Density, formation energy and volume per atom across crystals that contain fluorine

This screening covered 13 crystals that contain fluorine. Their density, formation energy and volume per atom were computed with SevenNet-l3i5 in SevenNet 0.13.0 and are collected in the table. The mean atomic mass depends only on the formula, so it is not a result of the calculations.

<table>
<tr><th>crystal</th><th>structure</th><th>density (g/cm³)</th><th>mean atomic mass (u)</th><th>formation energy (eV/atom)</th><th>volume per atom (Å³)</th></tr>
<tr><td>Cs2TlBiF6</td><td>Fm-3m</td><td>5.3</td><td>79.3</td><td>-2.5148</td><td>24.7</td></tr>
<tr><td>Tl12Br8NF</td><td>P4/m</td><td>6.7</td><td>142.0</td><td>-0.7647</td><td>35.1</td></tr>
<tr><td>Zn2PF</td><td>P-6m2</td><td>4.3</td><td>45.2</td><td>-0.8467</td><td>17.3</td></tr>
<tr><td>TaNbO4F2</td><td>Pmma</td><td>5.0</td><td>47.0</td><td>-2.7648</td><td>15.7</td></tr>
<tr><td>Li2Au3F6</td><td>C2/m</td><td>7.6</td><td>65.3</td><td>-1.4176</td><td>14.3</td></tr>
<tr><td>ScTl3F6</td><td>Fm-3m</td><td>6.2</td><td>77.2</td><td>-2.6892</td><td>20.7</td></tr>
<tr><td>PtF4</td><td>Fdd2</td><td>6.6</td><td>54.2</td><td>-1.2649</td><td>13.7</td></tr>
<tr><td>KCdF3</td><td>cubic perovskite</td><td>3.9</td><td>41.7</td><td>-2.4783</td><td>17.9</td></tr>
<tr><td>PtPbF6</td><td>R-3m</td><td>7.5</td><td>64.5</td><td>-1.8090</td><td>14.3</td></tr>
<tr><td>LiCu2F6</td><td>P321</td><td>4.2</td><td>27.6</td><td>-1.7979</td><td>10.8</td></tr>
<tr><td>Mg2SnPF3</td><td>P4/mmm</td><td>3.4</td><td>36.5</td><td>-1.8823</td><td>17.9</td></tr>
<tr><td>NbO2F</td><td>P4/mmm</td><td>3.8</td><td>36.0</td><td>-2.6226</td><td>15.9</td></tr>
<tr><td>NaCuF2</td><td>P4/mmm</td><td>4.3</td><td>31.1</td><td>-1.8180</td><td>12.1</td></tr>
</table>

In this set, a higher mean atomic mass generally comes with a higher density, although the relation is not strict. The trend has exceptions. Cs2TlBiF6 has a higher mean atomic mass than PtPbF6 (79.3 u against 64.5 u), yet its density, 5.3 g/cm³, is lower than that of PtPbF6, 7.5 g/cm³.

One might expect Cs2TlBiF6 to be denser than PtPbF6, since its atoms are heavier. They also take up more room, however (24.7 Å³ per atom against 14.3 Å³), and this outweighs the extra mass. The highest density in the table, 7.6 g/cm³, is found for Li2Au3F6. At the other end, Mg2SnPF3 has the lowest density, 3.4 g/cm³.